The following entries cover 10 crystals that contain carbon. Their maximum atomic spin moments are calculated values, obtained with PBEsol in GPAW. All structures used here had first been relaxed with PBE. The column of mean atomic mass is fixed by the formula of each crystal and is not a computed result.

| crystal | structure | mean atomic mass (u) | max. spin moment of an atom (μB) |
|---|---|---|---|
| Fe4C | Pm-3m | 47.08 | 3.0 |
| Mn6ZnHgCN | P4mm | 62.16 | 2.9 |
| LiCrC2O6 | R32 | 17.90 | 2.7 |
| FeBC | P6_3mc | 26.22 | 2.4 |
| Mn2FeSnC | P4/mmm | 59.29 | 1.3 |
| FeCo2SnC | P4/mmm | 60.89 | 1.2 |
| VGeSnC | P-4m2 | 63.57 | 0.8 |
| Nb2VCN2 | P-3m1 | 46.13 | 0.0 |
| TiSiSnC | P3m1 | 51.67 | 0.0 |
| BaCo2CO | Fmmm | 56.64 | 0.0 |

The maximum atomic spin moment and the mean atomic mass show no clear relation in this table.